Crystals of two elements compared by formation energy and Fermi velocity

Collected below are 14 crystals of two elements and their formation energy and Fermi velocity, each value the result of a PBEsol calculation in GPAW 26.7.0.

| crystal | formation energy (eV/atom) | mean Fermi velocity (×10⁵ m/s) |
|---|---|---|
| BaAs2 (P6/mmm) | -0.77 | 4.46 |
| TiH (P4_2/mmc) | -0.44 | 2.53 |
| V3Pt (Cu3Au type) | -0.24 | 2.78 |
| AlCu (P4/nmm) | -0.14 | 8.83 |
| CoPt (NiAs type) | 0.00 | 3.63 |
| NiCu3 (Pmmm) | 0.01 | 5.06 |
| In3Ag (I4/mmm) | 0.05 | 12.77 |
| ZnAl (Cmmm) | 0.09 | 13.48 |
| Ni3Au (Cu3Au type) | 0.10 | 2.21 |
| CuAg (CsCl type) | 0.10 | 12.59 |
| NbCo (WC type) | 0.18 | 3.22 |
| CuW3 (Cu3Au type) | 0.29 | 6.28 |
| AgW (Cmme) | 0.32 | 5.65 |
| AgRu (CsCl type) | 0.88 | 3.75 |

Looking at formation energy alone, AgRu leads with 0.88 eV/atom, and BaAs2 trails with -0.77 eV/atom. No clear pattern links formation energy and Fermi velocity among these crystals. Split the table in two. The 4 crystals that contain silver average 0.34 eV/atom in formation energy, the remainder -0.09 eV/atom.